# Computed band gap, mean nearest-neighbour distance and in-plane Young's modulus for sheets that contain aluminium

For each of 7 sheets that contain aluminium, the table gives the band gap, mean nearest-neighbour distance and in-plane Young's modulus, computed with PBEsol using the unnamed code.

| crystal | band gap (eV) | mean nearest-neighbour distance (Å) | in-plane Young's modulus (N/m) |
|---|---|---|---|
| Al4In2TeSe3S2 | 2.0 | 2.43 | 62 |
| Al5InTeSe3S2 | 1.6 | 2.42 | 66 |
| Al6TeSe3S2 | 1.9 | 2.41 | 71 |
| Li3AlGa2S6 | 2.7 | 2.32 | 41 |
| AlClO | 5.9 | 2.01 | 157 |
| AlN | 3.0 | 1.80 | 112 |
| AlIn5TeSe3S2 | 1.4 | 2.53 | 52 |

The band gap and the mean nearest-neighbour distance pull in opposite directions for most of these crystals, a larger band gap generally coming with a smaller mean nearest-neighbour distance. The comparison of Al4In2TeSe3S2 with Al5InTeSe3S2 goes against the trend. With 2.0 eV to 1.6 eV, Al4In2TeSe3S2 has the larger band gap, but with 2.43 Å to 2.42 Å, its mean nearest-neighbour distance is the larger of the two. No crystal in the table has a mean nearest-neighbour distance above that of AlIn5TeSe3S2, which comes to 2.53 Å, and none falls below that of AlN, at 1.80 Å.